# Young's modulus, elastic constant C13 and minimum direct gap across crystals of space group I4/mmm

Using the unnamed code with r2SCAN, we calculated the Young's modulus, elastic constant C13 and minimum direct gap of 10 crystals of space group I4/mmm. The table summarises these values.

| crystal | Young's modulus (GPa) | C13 (GPa) | minimum direct gap (eV) |
|---|---|---|---|
| Cd3Br4F2 | 29.00 | 12.1 | 2.553 |
| K2Na3Cl5 | 32.15 | 8.1 | 5.639 |
| Na4LiBr5 | 35.25 | 11.0 | 5.013 |
| Na4MgTe2Cl2 | 39.46 | 17.4 | 2.017 |
| Na4LiH5 | 53.60 | 12.6 | 4.489 |
| BaCu2S2 | 83.67 | 49.5 | 0.737 |
| Si | 127.70 | 44.7 | 0.582 |
| Ba3Sn2O7 | 173.76 | 76.6 | 2.950 |
| Sc2AlN3 | 405.58 | 134.8 | 0.791 |
| C | 981.65 | 53.5 | 4.956 |

There is a general tendency for the Young's modulus to be higher in crystals whose elastic constant C13 is higher. Not every pair follows this. Although Cd3Br4F2 has a higher elastic constant C13 than K2Na3Cl5 (12.1 GPa against 8.1 GPa), its Young's modulus is lower (29.00 GPa against 32.15 GPa). Averaged over the 4 crystals that contain sodium, the Young's modulus is 40.12 GPa, compared with 300.23 GPa for the remaining crystals.